The table holds calculated densities of states at the Fermi level of 14 crystals that contain chromium. Method: PBE. Program: the unnamed code. The mean atomic mass follows directly from the formula. It was not calculated.

```
crystal              mean atomic mass (u)  DOS at the Fermi level (states/eV per atom)
KYCr2O6 (P4/mmm)                     32.8                                         0.36
RbYCr2O6 (P4/mmm)                    37.4                                         0.32
ZrCr2N3 (Immm)                       39.5                                         0.22
Cr2MoCN2 (Amm2)                      40.0                                         0.61
CrWO6 (P4/mmm)                       41.5                                         0.43
CrReO6 (P4/mmm)                      41.8                                         0.32
CsYCr2O6 (P4/mmm)                    42.2                                         0.28
Cr3Si (Pm-3n)                        46.0                                         0.72
TaCr2MoCN3 (P3m1)                    54.4                                         0.38
Cr2Fe2Ni (Fmm2)                      54.9                                         0.91
Mn3CrTe4 (C2/m)                      90.9                                         0.46
HfCr2 (cubic Laves)                  94.2                                         0.60
Cr2NiTe4 (C2/m)                      96.2                                         0.62
CrSn2 (P6_422)                       96.5                                         0.83
```

Cr2Fe2Ni has the highest density of states at the Fermi level in the table, 0.91 states/eV per atom. The lowest density of states at the Fermi level belongs to ZrCr2N3, with 0.22 states/eV per atom. Crystals with a higher mean atomic mass mostly have a higher density of states at the Fermi level as well. TaCr2MoCN3 does not follow this. Its mean atomic mass is higher than that of Cr2MoCN2, 54.4 u against 40.0 u. Yet its density of states at the Fermi level is lower: 0.38 states/eV per atom against 0.61 states/eV per atom. A further exception follows. CsYCr2O6 has a higher mean atomic mass than KYCr2O6 (42.2 u against 32.8 u). Its density of states at the Fermi level is lower (0.28 states/eV per atom against 0.36 states/eV per atom). Compare ZrCr2N3 and Cr2MoCN2. The mean atomic mass is 39.5 u and 40.0 u, nearly equal. The density of states at the Fermi level is 0.22 states/eV per atom and 0.61 states/eV per atom, clearly different.